# The band gap and mean nearest-neighbour distance of crystals that contain cadmium

The following table gives calculated band gap and mean nearest-neighbour distance for 15 crystals that contain cadmium. The calculations used r2SCAN as implemented in the unnamed plane-wave code.

```json
[
  {"crystal": "Cd2As2O7", "structure": "C2/m", "band gap (eV)": 2.539, "mean nearest-neighbour distance (Å)": 1.781},
  {"crystal": "ZnCd4Se5", "structure": "Imm2", "band gap (eV)": 1.114, "mean nearest-neighbour distance (Å)": 2.575},
  {"crystal": "Be4CdSe2S3", "structure": "R3m", "band gap (eV)": 2.579, "mean nearest-neighbour distance (Å)": 2.164},
  {"crystal": "ZrCdCu2Te4", "structure": "Aem2", "band gap (eV)": 0.000, "mean nearest-neighbour distance (Å)": 2.620},
  {"crystal": "CdCu2SnS4", "structure": "I-42m", "band gap (eV)": 0.286, "mean nearest-neighbour distance (Å)": 2.356},
  {"crystal": "Ti3Cd2Ni3Si", "structure": "Amm2", "band gap (eV)": 0.000, "mean nearest-neighbour distance (Å)": 2.451},
  {"crystal": "MgCd", "structure": "CsCl type", "band gap (eV)": 0.000, "mean nearest-neighbour distance (Å)": 3.006},
  {"crystal": "Cd3Se2S", "structure": "C2/m", "band gap (eV)": 0.287, "mean nearest-neighbour distance (Å)": 2.733},
  {"crystal": "CdBi2O6", "structure": "Pmn2_1", "band gap (eV)": 0.315, "mean nearest-neighbour distance (Å)": 2.113},
  {"crystal": "Cd2AgCCl", "structure": "Imma", "band gap (eV)": 1.389, "mean nearest-neighbour distance (Å)": 2.441},
  {"crystal": "Cd5TeSe2S2", "structure": "I-4m2", "band gap (eV)": 0.931, "mean nearest-neighbour distance (Å)": 2.627},
  {"crystal": "CdP2", "structure": "I4_122", "band gap (eV)": 0.990, "mean nearest-neighbour distance (Å)": 2.349},
  {"crystal": "BeCdTeSe", "structure": "P3m1", "band gap (eV)": 0.915, "mean nearest-neighbour distance (Å)": 2.474},
  {"crystal": "ZnBe2CdSe4", "structure": "Cm", "band gap (eV)": 2.410, "mean nearest-neighbour distance (Å)": 2.313},
  {"crystal": "Sr2CdWO6", "structure": "Pmmn", "band gap (eV)": 3.399, "mean nearest-neighbour distance (Å)": 2.088}
]
```

MgCd shows the largest mean nearest-neighbour distance in the table (3.006 Å), while Cd2As2O7 shows the smallest mean nearest-neighbour distance (1.781 Å). In most pairs of crystals, the one whose mean nearest-neighbour distance is larger has the smaller band gap.

Take Cd2AgCCl and CdBi2O6. The mean nearest-neighbour distance of Cd2AgCCl is larger, 2.441 Å against 2.113 Å, but its band gap, 1.389 eV, is larger than that of CdBi2O6, 0.315 eV. Likewise, ZnCd4Se5 and CdCu2SnS4 do not follow the pattern. With 2.575 Å, ZnCd4Se5 has the larger mean nearest-neighbour distance of the two, compared with 2.356 Å for CdCu2SnS4, yet the band gap of ZnCd4Se5 (1.114 eV) is larger than that of CdCu2SnS4 (0.286 eV). CdP2 and ZnBe2CdSe4 have nearly the same mean nearest-neighbour distance (2.349 Å and 2.313 Å) but clearly different values of the band gap, at 0.990 eV and 2.410 eV.